# Computed maximum zone-centre phonon frequency without LO shift, minimum optical phonon frequency and bulk modulus of some crystals of four elements

The table collects calculated maximum zone-centre phonon frequency without LO shift, minimum optical phonon frequency and bulk modulus for 13 crystals of four elements. The method was PET-OMat-S, and the program UPET. The mean atomic mass is not a result of the calculations. It follows directly from the chemical formula.

```
crystal      structure  max. phonon at Γ, no LO shift (cm⁻¹)  mean atomic mass (u)  min. optical phonon at Γ (cm⁻¹)  bulk modulus (GPa)
Li2CoCuO4        I-4m2                                540.05                 25.04                           172.04                 114
Al3In3P2N4          Cm                                706.15                 45.28                            47.94                 108
La2NiSiO6       P4/mmm                                855.91                 46.06                          -170.54                 175
V2AuRuO7            C2                                852.77                 46.54                            76.79                  91
Sc2GaIn3N6          Cm                                588.61                 49.01                            86.95                 158
Al6NiCu2Ru3       Cmmm                                408.30                 54.24                            66.80                 159
AlGaSbN         Pmc2_1                                647.08                 58.12                            40.12                  77
Y2FeRuSi2        P-4m2                                384.48                 65.15                           121.62                  92
Al2NiCu2Ag3       Amm2                                269.92                 70.42                            54.65                 117
AlFeCo3Pd3       P-4m2                                304.79                 72.36                            95.51                 143
CdCo6Hg2Si3       Cmmm                                365.41                 79.29                            77.52                 154
SrHfRu2Ge2      Pmn2_1                                244.23                102.25                            54.91                  69
CoNiPtRu          Pmmm                                230.86                103.44                           116.70                 209
```

The maximum zone-centre phonon frequency without LO shift ranges from 230.86 cm⁻¹ for CoNiPtRu to 855.91 cm⁻¹ for La2NiSiO6. There is a tendency for mean atomic mass and maximum zone-centre phonon frequency without LO shift to run in opposite directions: a higher mean atomic mass generally comes with a lower maximum zone-centre phonon frequency without LO shift. Compare V2AuRuO7 with Li2CoCuO4. The mean atomic mass of V2AuRuO7 is 46.54 u, that of Li2CoCuO4 25.04 u, and yet the maximum zone-centre phonon frequency without LO shift of V2AuRuO7 (852.77 cm⁻¹) is higher than that of Li2CoCuO4 (540.05 cm⁻¹). In the table, a negative frequency stands for an imaginary one. An imaginary frequency shows that the structure is not stable in this form.